Listed here are 11 crystals of three elements with their formation energy, minimum optical phonon frequency, Young's modulus and maximum zone-centre phonon frequency without LO shift. All values were calculated with PET-OMat-S in UPET 0.3.1.

| crystal | formation energy (eV/atom) | min. optical phonon at Γ (cm⁻¹) | Young's modulus (GPa) | max. phonon at Γ, no LO shift (cm⁻¹) |
|---|---|---|---|---|
| SiGePb (Imma) | 0.2511 | 28.84 | 43.7 | 363 |
| ZnAg6Si (Pmm2) | 0.0546 | 39.53 | 60.1 | 225 |
| VSn3S8 (R-3m) | −0.4476 | 45.00 | 58.0 | 308 |
| CdPb2S3 (Immm) | −0.5198 | −50.89 | 56.5 | 219 |
| MgHg2S3 (Imm2) | −0.5488 | 28.78 | 47.2 | 328 |
| CoPt3Si4 (Pm) | −0.6443 | 51.24 | 198.7 | 441 |
| TiNiSi (half-Heusler) | −0.7502 | 292.76 | 222.8 | 334 |
| Mg3Ag2Se4 (P-43m) | −0.8080 | 36.14 | 32.3 | 268 |
| MgZn3Se4 (P-4m2) | −0.8399 | 54.27 | 62.3 | 319 |
| Hf5SiN8 (F-43m) | −1.5108 | 45.21 | 239.9 | 816 |
| Zr2TiN3 (P2/m) | −1.7561 | 127.43 | 336.3 | 575 |

In general, a higher Young's modulus goes with a higher minimum optical phonon frequency in this table, though not in every case. One case against the tendency: CdPb2S3, with a higher Young's modulus than Mg3Ag2Se4 (56.5 GPa against 32.3 GPa), has a minimum optical phonon frequency of −50.89 cm⁻¹, which is lower than the 36.14 cm⁻¹ of Mg3Ag2Se4. Hf5SiN8 and MgZn3Se4 also depart from the tendency. The Young's modulus of Hf5SiN8 is higher (239.9 GPa versus 62.3 GPa), but its minimum optical phonon frequency of 45.21 cm⁻¹ is lower than the 54.27 cm⁻¹ of MgZn3Se4. At 336.3 GPa, the Young's modulus of Zr2TiN3 is the highest in the table, while Mg3Ag2Se4 has the lowest, 32.3 GPa. A mean Young's modulus of 47.3 GPa holds for the 3 crystals that contain magnesium, against 152.0 GPa for all others. Frequencies printed as negative are imaginary. They indicate that the structure is not stable in the form listed here.